Crystals that contain aluminium and their calculated c-axis Drude plasma energy, minimum optical phonon frequency, product of resistivity and mean free path and elastic constant C11

The table below lists the c-axis Drude plasma energy, minimum optical phonon frequency, product of resistivity and mean free path and elastic constant C11 of 11 crystals that contain aluminium, all calculated with PBEsol in the unnamed code.

| crystal | structure | c-axis Drude plasma energy (eV) | min. optical phonon at Γ (cm⁻¹) | resistivity × mean free path (×10⁻¹⁶ Ω m²) | C11 (GPa) |
|---|---|---|---|---|---|
| AlCuAu2 | I-4m2 | 5.4 | 83 | 12.07 | 184.28 |
| TiAlAgRu | I-4m2 | 3.7 | 117 | 11.50 | 195.26 |
| Ti3AlRu2 | P4/mmm | 2.8 | 122 | 17.86 | 317.65 |
| TiAl2Pt | P4/mmm | 4.0 | 124 | 21.17 | 211.39 |
| TaAl2Cu | P4/mmm | 5.3 | 129 | 15.30 | 257.85 |
| TiAlCuRh | P4mm | 4.4 | 130 | 10.61 | 247.29 |
| TiTaAlMo | P4mm | 3.2 | 136 | 20.76 | 276.84 |
| NbAl2Ru | I-4m2 | 5.6 | 139 | 13.89 | 234.07 |
| AlNiAg | I4mm | 5.9 | 141 | 8.82 | 169.26 |
| Al4CuRu | I422 | 4.3 | 149 | 9.65 | 144.88 |
| TiAlWMo | P4mm | 2.2 | 177 | 16.90 | 312.37 |

The elastic constant C11 ranges from 144.88 GPa for Al4CuRu to 317.65 GPa for Ti3AlRu2. As a rule, though not always, a crystal with a larger product of resistivity and mean free path also has a higher elastic constant C11. An exception is found in TiAl2Pt and TaAl2Cu, where the crystal with the larger product of resistivity and mean free path, TiAl2Pt (21.17 ×10⁻¹⁶ Ω m² against 15.30 ×10⁻¹⁶ Ω m²), has the lower elastic constant C11, 211.39 GPa against 257.85 GPa. One more exception involves AlCuAu2 and TiAlCuRh. If we compare the two, the product of resistivity and mean free path of AlCuAu2 is larger, 12.07 ×10⁻¹⁶ Ω m² against 10.61 ×10⁻¹⁶ Ω m². Its elastic constant C11, however, is lower: 184.28 GPa for AlCuAu2 and 247.29 GPa for TiAlCuRh. Taking the 6 crystals that contain titanium as one group and the rest as another, the mean elastic constant C11 comes to 260.13 GPa and 198.07 GPa.